# Calculated shear modulus and elastic constant C11 of crystals that contain chlorine

Using SIESTA at the vdW-DF-C09 level, the shear modulus and elastic constant C11 were obtained for 8 crystals that contain chlorine. They are listed below.

| crystal | structure | shear modulus (GPa) | C11 (GPa) |
|---|---|---|---|
| ZnCl2 | R-3m | 18.59 | 88.12 |
| MgCl2 | CdI2 type | 16.29 | 75.75 |
| MnCl2 | R-3m | 14.62 | 70.06 |
| CdCl2 | CdI2 type | 12.56 | 60.10 |
| CdCl2 | R-3m | 12.03 | 57.40 |
| HgCl2 | R-3m | 9.88 | 53.24 |
| CaCl2 | R-3m | 11.22 | 50.96 |
| Cs2ClF | P4/mbm | 12.17 | 41.58 |

Where the shear modulus is higher, the elastic constant C11 is mostly higher too. Cs2ClF and HgCl2 go against this: Cs2ClF has the higher shear modulus (12.17 GPa against 9.88 GPa), yet its elastic constant C11 is lower (41.58 GPa against 53.24 GPa). In the series ZnCl2 88.12 GPa, CdCl2 (R-3m) 57.40 GPa, HgCl2 53.24 GPa, only one element changes, going down a group, and the elastic constant C11 falls at each step.